### Computed formation energy, lattice parameter b and lattice parameter c for crystals of space group Pna2_1

For 9 crystals of space group Pna2_1, the formation energy, lattice parameter b and lattice parameter c were calculated with MACE-MPA-0+D3(BJ), using MACE, and are collected in the table.

| crystal | formation energy (eV/atom) | b (Å) | c (Å) |
|---|---|---|---|
| MgZnO2 | -2.2178 | 6.4945 | 5.2095 |
| MgSiSb2 | 0.0219 | 8.9578 | 7.1946 |
| LiH3CS3 | -0.3248 | 8.1987 | 5.8618 |
| LiGaO2 | -2.2322 | 6.4042 | 5.0447 |
| MgSiN2 | -1.3676 | 6.4443 | 4.9733 |
| ZnGeN2 | -0.3353 | 6.4718 | 5.2240 |
| Zn2NCl | -0.5578 | 7.2931 | 5.9649 |
| ScAlN2 | -1.6350 | 6.7480 | 4.9253 |
| SiO2 | -2.9897 | 6.9368 | 4.9943 |

In general, the formation energy is higher where the lattice parameter c is larger. Not all crystals follow this pattern. For MgZnO2, the lattice parameter c is 5.2095 Å and thus larger than the 4.9733 Å of MgSiN2, while the formation energy of MgZnO2 (-2.2178 eV/atom) is lower than that of MgSiN2 (-1.3676 eV/atom). The 3 crystals that contain oxygen have a mean formation energy of -2.4799 eV/atom, against -0.6998 eV/atom for the remaining crystals.